Table of minimum direct gap, surface energy and ionisation energy for films with (11-20) faces

Below are the minimum direct gap, surface energy and ionisation energy for 8 films with (11-20) faces. I obtained every value from PBE calculations run in SIESTA 5.4.2.

| crystal | crystal structure | film | minimum direct gap (eV) | surface energy (J/m²) | ionisation energy (eV) |
|---|---|---|---|---|---|
| Li2TaNbO6(11-20) | R-3 | 10.4 Å | 3.15 | 0.930 | 6.72 |
| BeSe(11-20) | wurtzite | 14.6 Å | 3.32 | 0.595 | 6.06 |
| ZnO(11-20) | wurtzite | 8.2 Å | 1.59 | 1.134 | 5.92 |
| MgZnO2(11-20) | R3m | 8.2 Å | 2.12 | 1.266 | 5.39 |
| GaCuSeS(11-20) | P3m1 | 7.9 Å | 0.61 | 0.140 | 4.93 |
| GaInSbAs(11-20) | P3m1 | 8.7 Å | 0.98 | 0.254 | 4.74 |
| Al2GaIn2Sb5(11-20) | R3m | 6.8 Å | 0.44 | 0.466 | 4.61 |
| Cs4PBr(11-20) | R-3m | 6.2 Å | 0.39 | 0.146 | 0.78 |

On the whole, a larger minimum direct gap is mostly found in the crystals whose ionisation energy is higher. The trend fails for Li2TaNbO6(11-20) and BeSe(11-20). Li2TaNbO6(11-20) leads in ionisation energy, 6.72 eV to 6.06 eV, and yet its minimum direct gap of 3.15 eV is smaller than the 3.32 eV of BeSe(11-20). Among the crystals that contain gallium, 3 in all, the minimum direct gap averages 0.68 eV, against 2.11 eV for the others.